Values of volume per atom and density are given for 16 crystals that contain phosphorus. They were obtained from PET-MAD-S 1.6 calculations run in UPET. The mean atomic mass is fixed by the formula and does not depend on the calculations.

| crystal | mean atomic mass (u) | volume per atom (Å³) | density (g/cm³) |
|---|---|---|---|
| AlGaIn2As2P2 (Pm) | 67.27 | 24.2 | 4.62 |
| Zn2PH (P-6m2) | 40.69 | 16.0 | 4.21 |
| KZnP (P-6m2) | 45.15 | 24.1 | 3.12 |
| Ga4SbAs2P (Pm) | 72.68 | 23.5 | 5.13 |
| AlGaIn2As3P (Cm) | 72.76 | 24.8 | 4.86 |
| Ca4P2O (I4/mmm) | 34.04 | 21.6 | 2.61 |
| AlIn3As2P2 (Cm) | 72.90 | 25.6 | 4.74 |
| B2AsP (Cm) | 31.88 | 12.7 | 4.18 |
| LiPN2 (I-42d) | 16.48 | 9.3 | 2.95 |
| Al3GaP4 (Cm) | 34.32 | 20.5 | 2.78 |
| Al2Ga2Sb3P (Amm2) | 73.71 | 26.8 | 4.56 |
| Al2GaInAsP3 (Pmm2) | 50.79 | 22.3 | 3.79 |
| Al4Sb2AsP (Pmm2) | 57.17 | 25.4 | 3.74 |
| ZnCu5BiAsP2 (Amm2) | 72.90 | 16.1 | 7.52 |
| ScAlAsP (Pmn2_1) | 44.46 | 22.9 | 3.23 |
| Na3P (I4/mmm) | 24.99 | 20.5 | 2.02 |

Of the crystals listed, Al2Ga2Sb3P has the largest volume per atom (26.8 Å³) and LiPN2 the smallest (9.3 Å³). A higher mean atomic mass mostly goes with a larger volume per atom in these crystals. The trend does not hold for ZnCu5BiAsP2 relative to KZnP: mean atomic mass 72.90 u against 45.15 u, volume per atom 16.1 Å³ against 24.1 Å³. The crystal with the higher mean atomic mass thus has the smaller volume per atom. Pair with matching mean atomic mass but differing volume per atom: Ga4SbAs2P (72.68 u, 23.5 Å³) and ZnCu5BiAsP2 (72.90 u, 16.1 Å³). These results do not establish that every crystal listed can be made. Some of the crystals exist only on paper.